Computed electron affinity, ionisation energy and band gap across films that contain sulfur

For 7 films that contain sulfur, the electron affinity, ionisation energy and band gap were calculated with HSE06@PBE, using GPAW 26.7.0, and the results are collected in the table. The structures used here had been relaxed beforehand with a different method, PBEsol.

```
crystal,crystal structure,film,electron affinity (eV),ionisation energy (eV),band gap (eV)
SrSnS2(110),–,"8 Å, Sn at the surface",3.891,5.7,1.761
Pb5SeS4(010),Immm,5.9 Å,2.656,4.6,1.983
Na2S(001),Pnma,8.3 Å,1.694,4.5,2.835
MgCdTeS(11-20),P3m1,4.3 Å,3.147,6.6,3.489
Ga2S3(010),Cc,6.4 Å,3.665,6.8,3.099
Mg3HgTe3S(11-20),P3m1,4.5 Å,2.970,6.1,3.151
Zn2CdHgS4(010),Cm,7.9 Å,3.900,6.7,2.814
```

No crystal here exceeds Zn2CdHgS4(010) in electron affinity, which reaches 3.900 eV, and none falls below Na2S(001), which comes to 1.694 eV. In most pairs of crystals, the one with the higher ionisation energy also has the larger electron affinity. The tendency does not hold for MgCdTeS(11-20) compared with SrSnS2(110). With 6.6 eV its ionisation energy is higher than the 5.7 eV of SrSnS2(110), while its electron affinity of 3.147 eV is smaller than 3.891 eV.